We used CP2K with PBE to calculate the density of states near the Fermi level and maximum atomic spin moment of 6 point defects in crystals that contain oxygen, and the table summarizes what came out. Each structure was first relaxed with PBEsol, and these calculations started from the result.

```
crystal	crystal structure	defect	DOS within 0.4 eV of the Fermi level (states/eV per atom)	max. spin moment of an atom (μB)
RhIrO4	Cmmm	V-doped, cell of 24 atoms	0.473	0.8
LiNiSO	P3m1	O vacancy, cell of 35 atoms	0.430	0.8
Ba2TiRuO6	P4/mmm	Ba vacancy, cell of 29 atoms	0.416	0.0
HfTi2WO8	Cmm2	Hf-on-Ti antisite (site 1 of 2), cell of 24 atoms	0.365	0.9
Sr2TiReO6	Fm-3m	Ca-doped, cell of 40 atoms	0.343	1.0
TaCrO4	Cmmm	O vacancy (next to 2 Cr and 1 Ta), cell of 23 atoms	0.138	3.4
```

The density of states near the Fermi level tends to run against the maximum atomic spin moment, being lower for most crystals whose maximum atomic spin moment is larger. V-doped RhIrO4 and the Ba vacancy in Ba2TiRuO6 go against this tendency: with a maximum atomic spin moment of 0.8 μB, V-doped RhIrO4 exceeds the Ba vacancy in Ba2TiRuO6 (0.0 μB) in this respect, yet its density of states near the Fermi level, 0.473 states/eV per atom, is higher than that of the Ba vacancy in Ba2TiRuO6, 0.416 states/eV per atom. Across the table, the density of states near the Fermi level ranges from 0.138 states/eV per atom for the O vacancy in TaCrO4 to 0.473 states/eV per atom for V-doped RhIrO4.